Crystals that contain oxygen: shear modulus, heat capacity at 300 K, entropy at 298 K and elastic constant C44

Below you'll find 16 crystals that contain oxygen with their shear modulus, heat capacity at 300 K, entropy at 298 K and elastic constant C44. These are calculated values. The method was PET-OMAD-S, run in UPET.

```
crystal      structure  shear modulus (GPa)  isobaric heat capacity at 300 K (J/(K·mol of atoms))  entropy at 298 K (J/(K·mol of atoms))  C44 (GPa)
CdSO4              I-4                 6.73                                                 16.93                                  23.91       7.18
K2O       antifluorite                12.49                                                 25.49                                  35.65       7.71
Ba2CuIO2          R-3m                13.10                                                 22.89                                  37.89      10.72
CaWO4         I4_1/amd                27.13                                                 19.35                                  24.02      20.48
ZnGeO3             R-3                53.39                                                 18.93                                  17.97      24.18
ZrCdO3             R-3                44.45                                                 20.58                                  22.85      35.55
InAsO4          I4_1/a                50.24                                                 18.76                                  18.71      35.78
LiO           P6_3/mmc                54.30                                                 19.07                                  15.03      39.03
LuPO4         I4_1/amd                68.73                                                 17.33                                  18.49      51.41
Sc3GaO           Pm-3m                63.60                                                 22.23                                  26.30      58.92
MgZnO2           P-4m2                41.91                                                 19.36                                  19.20      65.12
MgZnO2            R-3m                87.15                                                 20.61                                  18.51      71.86
YPO4          I4_1/amd                65.33                                                 16.87                                  15.76      72.06
CaO          rock salt                76.16                                                 21.56                                  20.68      73.12
NaCoO2            R-3m                84.73                                                 18.94                                  15.37      73.76
Ga2O3             R-3c                92.55                                                 19.07                                  17.00      78.08
```

Crystals with a higher shear modulus mostly have a higher elastic constant C44 as well. It is a tendency, not a strict rule. ZnGeO3 and MgZnO2 (P-4m2) go against this. ZnGeO3 has the higher shear modulus, 53.39 GPa against 41.91 GPa. Yet its elastic constant C44 is lower, 24.18 GPa against 65.12 GPa.

MgZnO2 (R-3m) and CaO form a further exception. MgZnO2 (R-3m) has 87.15 GPa for its shear modulus and CaO has 76.16 GPa, so the shear modulus of MgZnO2 (R-3m) is higher. Even so, MgZnO2 (R-3m) has an elastic constant C44 of 71.86 GPa, which is lower than the 73.12 GPa of CaO. Ga2O3 comes out with the highest shear modulus, 92.55 GPa. At the other end is CdSO4, with 6.73 GPa.